This table lists the band gaps of 10 crystals of space group P3_221, calculated with PBE+D3(BJ) in CP2K 2026.2. Unlike the other columns, the mean atomic mass is obtained from the formula alone.

| crystal | band gap (eV) | mean atomic mass (u) |
|---|---|---|
| Te | 0.000 | 128 |
| GeTe2 | 0.000 | 109 |
| Se | 0.441 | 79 |
| CdSe | 0.464 | 96 |
| HgSe | 0.647 | 140 |
| GeSe2 | 0.845 | 77 |
| GeS2 | 1.664 | 46 |
| AlSbO4 | 2.441 | 35 |
| AlAsO4 | 3.839 | 28 |
| AlPO4 | 5.823 | 20 |

Along the series GeS2 1.664 eV, GeSe2 0.845 eV, GeTe2 0.000 eV, in which one element is replaced by the next one down its group, the band gap decreases at each step. The band gap and the mean atomic mass broadly move in opposite directions: where the band gap is larger, the mean atomic mass is usually lower.

One case that departs from this is HgSe, whose band gap of 0.647 eV exceeds the 0.000 eV of GeTe2, while its mean atomic mass of 140 u is higher than the 109 u of GeTe2. Separating the 3 crystals that contain oxygen from the others gives mean values of the band gap of 4.034 eV and 0.580 eV, respectively.